# Crystals that contain oxygen: effective electron mass, minimum direct gap and effective hole mass

The effective electron mass, minimum direct gap and effective hole mass in this table were calculated for 13 crystals that contain oxygen with r2SCAN+D3(BJ). The calculations were run in VASP 6.6.1. All structures used here had first been relaxed with PBE. The mean atomic mass is taken from the formula of each crystal, not from the calculations.

```
crystal            electron mass (mₑ)  minimum direct gap (eV)  mean atomic mass (u)  hole mass (mₑ)
Bi2SeO2 (I4/mmm)                0.179                    1.663                105.79            0.52
SiGeSn2O8 (P2/m)                0.240                    1.849                 38.84            1.46
MgCdSn2O6 (R3)                  0.244                    2.280                 47.01            2.28
AlGa3O6 (R3)                    0.277                    3.868                 33.21            1.50
MgGeO3 (C2/m)                   0.359                    3.385                 28.99            2.99
MgSiO3 (C2/m)                   0.428                    5.487                 20.08            2.71
Si3GeO8 (C2/m)                  0.435                    4.327                 23.74            1.30
GeO2 (I-4m2)                    0.519                    4.247                 34.88            4.87
RbLi3O2 (P-3m1)                 0.530                    2.384                 23.05            6.47
LaLuAl2O6 (I-42m)               0.708                    4.362                 46.38            1.14
RbAu3O2 (P-3m1)                 1.214                    2.194                118.06            0.66
CO2 (I-4m2)                     1.302                    8.721                 14.67            2.15
RbAg3O2 (P-3m1)                 1.437                    1.619                 73.51            0.79
```

At 8.721 eV, the minimum direct gap of CO2 is the largest listed here. The smallest value, 1.619 eV, is that of RbAg3O2. Where the minimum direct gap is larger, the mean atomic mass is mostly lower. LaLuAl2O6 goes against this trend. Its minimum direct gap is larger than that of RbLi3O2, 4.362 eV against 2.384 eV. Yet its mean atomic mass is higher, 46.38 u against 23.05 u. Among the 3 crystals that contain rubidium, the minimum direct gap averages 2.066 eV, while the others average 4.019 eV.